All 8 crystals of space group P31m that contain nitrogen in the table were calculated in Quantum ESPRESSO with PBEsol, and the lattice parameter a and band gap given are the resulting values.

\begin{tabular}{lrr}
\hline
crystal & a (Å) & band gap (eV) \\
\hline
TaVCN & 4.99 & 0.0 \\
Ta2NbV3N6 & 5.31 & 0.0 \\
Ta4CN & 5.31 & 0.0 \\
Al5GaN6 & 5.41 & 3.7 \\
Y2Ga3InN6 & 5.95 & 1.0 \\
AlIn5N6 & 6.00 & 0.3 \\
Al2Ga3InP3N3 & 6.11 & 0.0 \\
Al2Ga3InSb3N3 & 6.34 & 0.0 \\
\hline
\end{tabular}

There is no clear trend linking the band gap to the lattice parameter a in this set. The lattice parameter a ranges from 4.99 Å for TaVCN up to 6.34 Å for Al2Ga3InSb3N3. Taking only the 4 crystals that contain indium, the mean lattice parameter a is 6.10 Å. For the others it is 5.25 Å.

Band gaps calculated with PBEsol are usually smaller than measured ones.